The table below gives the surface energy, work function and mean nearest-neighbour distance of 13 films that contain aluminium, all calculated with PBEsol in GPAW.

```
crystal        crystal structure    film  surface energy (J/m²)  work function (eV)  mean nearest-neighbour distance (Å)
YAlGe(010)                  Cmcm   5.2 Å                   1.36               3.044                               2.8483
Sc2AlN3(001)                Immm   4.6 Å                   3.21               3.262                               2.0834
BaAl4(100)                I4/mmm   9.1 Å                   0.90               3.530                               2.8353
Al2In(11-20)           CdI2 type   6.0 Å                   0.68               4.176                               2.8494
AlCu(010)                 P2_1/m   8.1 Å                   1.55               4.255                               2.4494
Al3Cu2(0001)               P-3m1  10.0 Å                   1.37               4.267                               2.4910
Cr2AlB2(100)                Cmmm   5.8 Å                   3.65               4.316                               1.9997
AlAgAu(11-20)                R3m   5.9 Å                   1.10               4.381                               2.5606
AlAg(10-10)                 R-3m   5.1 Å                   0.95               4.404                               2.6075
TiAlCoRh(110)               P4mm   8.5 Å                   1.86               4.529                               2.4633
Al2Ru(001)                  Fddd   8.8 Å                   2.11               4.576                               2.5587
AlRu(110)              CsCl type   6.3 Å                   2.51               4.798                               2.5614
Mn2AlW(110)              Heusler   6.2 Å                   2.93               4.887                               2.4930
```

The surface energy ranges from 0.68 J/m² for Al2In(11-20) to 3.65 J/m² for Cr2AlB2(100). As a tendency, a higher surface energy goes with a smaller mean nearest-neighbour distance. AlRu(110) and Al3Cu2(0001) go against this. The surface energy of AlRu(110) is higher (2.51 J/m² against 1.37 J/m²), but its mean nearest-neighbour distance is larger (2.5614 Å against 2.4910 Å).